Density and volume per atom of elemental crystals

Listed below are 18 elemental crystals. Their density and volume per atom were calculated in the unnamed code with PBE+SOC.

```
crystal  structure  density (g/cm³)  volume per atom (Å³)
Pb             hcp            10.66                  32.3
Sn        I4_1/amd             6.94                  28.4
C         P6_3/mmc             3.49                   5.7
As         diamond             4.37                  28.5
Ba             fcc             3.59                  63.6
Y              hcp             4.49                  32.9
Ge         diamond             5.04                  23.9
Au         diamond            11.38                  28.7
Pd             hcp            11.48                  15.4
Mg             bcc             1.76                  22.9
Sn         diamond             5.32                  37.0
Bi             hcp            10.63                  32.6
Pb           Pm-3m             9.89                  34.8
Sb            R-3m             6.27                  32.2
Cu             bcc             8.79                  12.0
Te             hcp             6.67                  31.8
Nb             bcc             8.51                  18.1
Re             bcc            20.47                  15.1
```

Ba has the largest volume per atom (63.6 Å³), and C has the smallest volume per atom (5.7 Å³). Here, knowing density says little about volume per atom. Density equals mean atomic mass divided by volume per atom. With mass in u and volume in Å³, multiplying by 1.6605 gives g/cm³.